The table lists the change in volume per atom and distance to the site's neighbours of 15 point defects in crystals that contain silicon, calculated with r2SCAN in GPAW.

| crystal | crystal structure | defect | change in volume (%) | mean distance to neighbours (Å) |
|---|---|---|---|---|
| TiPdPt2Si4 | Pm | 25% Sb | 9.5 | 2.794 |
| SiGe | zinc blende | 12.5% In | 3.6 | 2.539 |
| SiGe7 | Pmn2_1 | Sb-doped, cell of 32 atoms | 2.7 | 2.640 |
| CoSi2 | fluorite | Zn-doped, cell of 24 atoms | 2.3 | 2.450 |
| Si7GeC6 | Cm | 14.3% Al | 2.0 | 2.047 |
| Si7Ge | P-43m | Sn-doped, cell of 32 atoms | 1.5 | 2.537 |
| Zr3HfSi4S4 | I4mm | 25% As | 1.3 | 2.678 |
| FeSi | P2_13 | 25% Co | 1.0 | 2.535 |
| SrSi2 | P4_332 | Al-doped, cell of 24 atoms | 0.9 | 2.459 |
| SiC | P6_3mc | 6.25% Ni | 0.4 | 1.952 |
| Si3Ge5 | P3m1 | 5% Al | 0.3 | 2.440 |
| SiGe3Sn4 | P3m1 | Ga-doped, cell of 32 atoms | -1.6 | 2.490 |
| WSi2 | P6_222 | 16.7% N | -1.9 | 2.579 |
| NaAlSi | P4/nmm | 25% Mg | -3.6 | 3.256 |
| SiSn | I-4m2 | 16.7% B | -6.8 | 2.137 |

No clear tendency links the change in volume per atom of these crystals to their distance to the site's neighbours. Of all entries, TiPdPt2Si4 with 25% Sb has the largest change in volume per atom, 9.5 %, and SiSn with 16.7% B the smallest, -6.8 %.